# Table of formation energy, mean nearest-neighbour distance and Fermi velocity for crystals that contain iridium

With VASP 6.6.1, the formation energy, mean nearest-neighbour distance and Fermi velocity were computed at the TM level for 8 crystals that contain iridium, which are collected in the following table. No calculation is required for the mean atomic mass, which is fixed by the formula.

| crystal | mean atomic mass (u) | formation energy (eV/atom) | mean nearest-neighbour distance (Å) | mean Fermi velocity (×10⁵ m/s) |
|---|---|---|---|---|
| RhIrWMo (Pmmm) | 144 | -0.234 | 2.74 | 7.0 |
| TaIr3 (Cu3Au type) | 189 | -0.684 | 2.75 | 6.2 |
| RhIr (R-3m) | 148 | -0.015 | 2.70 | 6.1 |
| IrRuWMo (Pmmm) | 143 | -0.126 | 2.74 | 6.0 |
| PtIrWMo (Pmmm) | 167 | -0.266 | 2.73 | 4.9 |
| PtIr (R-3m) | 194 | 0.089 | 2.73 | 4.9 |
| Fe2IrSn (F-43m) | 106 | -0.103 | 2.64 | 4.0 |
| NbCo2Ir (Heusler) | 101 | -0.062 | 2.59 | 2.5 |

Of all entries, RhIrWMo has the highest Fermi velocity, at 7.0 ×10⁵ m/s, and NbCo2Ir the lowest, at 2.5 ×10⁵ m/s. In general, a larger mean nearest-neighbour distance goes with a higher Fermi velocity in this table, although the relation does not hold for every pair. One deviation is found for PtIrWMo and RhIr. The mean nearest-neighbour distance is 2.73 Å for PtIrWMo and 2.70 Å for RhIr, while the Fermi velocity is 4.9 ×10⁵ m/s and 6.1 ×10⁵ m/s, so the Fermi velocity of PtIrWMo is lower despite its larger mean nearest-neighbour distance. A mean Fermi velocity of 6.0 ×10⁵ m/s is obtained for the 3 crystals that contain molybdenum, compared with 4.7 ×10⁵ m/s for the others.